## Notes on films with (11-20) faces: minimum direct gap and ionisation energy

This table gives the minimum direct gap and ionisation energy of 15 films with (11-20) faces. The values are results of calculations with PBE in Quantum ESPRESSO. Before these calculations, all structures were relaxed with PBEsol.

| crystal | crystal structure | film | minimum direct gap (eV) | ionisation energy (eV) |
|---|---|---|---|---|
| Y3Al3S2O7(11-20) | – | 8 Å, S at the surface | 3.27 | 7.4 |
| CdPbSeS(11-20) | R3m | 4.0 Å | 2.19 | 5.1 |
| Cd2TeSe(11-20) | P3m1 | 6.7 Å | 1.74 | 5.6 |
| Al2TeC(11-20) | R3m | 3.6 Å | 1.61 | 5.0 |
| Al4InP5(11-20) | R3m | 7.8 Å | 1.58 | 5.7 |
| Al2InP3(11-20) | P3m1 | 7.9 Å | 1.58 | 5.6 |
| In2AsP(11-20) | P3m1 | 8.4 Å | 1.33 | 5.2 |
| Pb2SeS(11-20) | R-3m | 8.5 Å | 1.26 | 4.6 |
| InSb(11-20) | wurtzite | 9.2 Å | 1.09 | 4.7 |
| InTlS2(11-20) | R-3m | 7.7 Å | 1.05 | 5.5 |
| AgBiPI(11-20) | R3m | 8.1 Å | 1.04 | 4.9 |
| MgZnO2(11-20) | – | 8 Å, Mg at the surface | 0.96 | 4.7 |
| HfSiC2(11-20) | R3m | 8.2 Å | 0.89 | 3.8 |
| B3BiSbAs(11-20) | P3m1 | 7.3 Å | 0.57 | 4.6 |
| Zr2AuIrSn2(11-20) | R3m | 4.5 Å | 0.20 | 4.1 |

The minimum direct gap spans a range from 0.20 eV for Zr2AuIrSn2(11-20) to 3.27 eV for Y3Al3S2O7(11-20). The ionisation energy and the minimum direct gap tend to rise together. Where the ionisation energy is higher, the minimum direct gap is mostly larger too.

Not every pair follows this. Al4InP5(11-20) has an ionisation energy of 5.7 eV, and CdPbSeS(11-20) one of 5.1 eV. The minimum direct gap of Al4InP5(11-20) is smaller, however, at 1.58 eV compared with 2.19 eV. The 4 crystals that contain aluminium have a mean minimum direct gap of 2.01 eV. For the others, the mean is 1.12 eV.